# Computed mean nearest-neighbour distance, surface energy and work function of films with (001) faces

In the following table you will find 7 films with (001) faces together with their mean nearest-neighbour distance, surface energy and work function. All of these numbers were calculated with r2SCAN+SOC in the unnamed code.

| crystal | crystal structure | film | mean nearest-neighbour distance (Å) | surface energy (J/m²) | work function (eV) |
|---|---|---|---|---|---|
| CaRu4Sn6(001) | I-42m | 4.9 Å | 2.774 | 1.4 | 4.540 |
| HfTa2C3(001) | I4/mmm | 13.5 Å | 2.192 | 1.7 | 3.597 |
| Pd(001) | fcc | 5.9 Å | 2.743 | 1.7 | 5.089 |
| HfC(001) | rock salt | 11.6 Å | 2.274 | 1.9 | 4.103 |
| Ta4NbC4(001) | I4/m | 8.9 Å | 2.134 | 1.9 | 3.696 |
| Pt(001) | fcc | 3.9 Å | 2.709 | 2.1 | 5.807 |
| ThB12(001) | Fm-3m | 7.6 Å | 1.763 | 3.7 | 4.975 |

Crystals with a larger mean nearest-neighbour distance mostly have a lower surface energy. Pt(001) and HfTa2C3(001) go against this: with 2.709 Å against 2.192 Å, Pt(001) has the larger mean nearest-neighbour distance, while its surface energy (2.1 J/m²) is higher than that of HfTa2C3(001) (1.7 J/m²). I find the highest surface energy for ThB12(001), 3.7 J/m², and the lowest for CaRu4Sn6(001), 1.4 J/m².